For this exercise we calculated the maximum shift of a host atom and defect formation energy of 10 point defects in crystals that contain indium with PBE, using VASP 6.6.1, and collected the results in the table.

```
crystal	crystal structure	defect	max. shift of a host atom (Å)	defect formation energy (eV)
YGa2InO6	R3	Y-on-In antisite, cell of 40 atoms	0.073	-4.6
Al2GaInP4	P-42m	Li interstitial, cell of 33 atoms	0.091	0.4
Mg5In	P-62m	Mg vacancy (next to 2 In and 10 Mg), cell of 35 atoms	0.079	0.6
AlIn3O6	R3	H interstitial, cell of 41 atoms	0.240	1.0
Al4In	I4/mmm	B interstitial, cell of 26 atoms	0.248	1.0
Mg2In3Ag3	P-6m2	Ag interstitial, cell of 25 atoms	1.626	1.0
Ga4InN5	R3m	In-on-Ga antisite (site 3 of 4), cell of 30 atoms	0.186	1.3
In6P5N	C222	In-on-P antisite (site 3 of 3), cell of 24 atoms	0.184	2.2
Al2InSb3	P3m1	Sb vacancy (next to 4 Al), cell of 23 atoms	1.006	3.2
Al3In2SbAs4	R3m	Al vacancy (site 1 of 3), cell of 29 atoms	0.589	3.5
```

Compare the maximum shift of a host atom with the defect formation energy: where one is larger, the other is usually higher too. The B interstitial in Al4In and the In-on-P antisite in In6P5N go against this. The maximum shift of a host atom is larger for the B interstitial in Al4In (0.248 Å) than for the In-on-P antisite in In6P5N (0.184 Å), whereas the defect formation energy of the B interstitial in Al4In, 1.0 eV, is lower than that of the In-on-P antisite in In6P5N, 2.2 eV. Of the crystals in the table, the Al vacancy in Al3In2SbAs4 has the highest defect formation energy, 3.5 eV, and the Y-on-In antisite in YGa2InO6 has the lowest, -4.6 eV.

Each defect is neutral, and its energy is taken with the pure elements as the source and sink of atoms.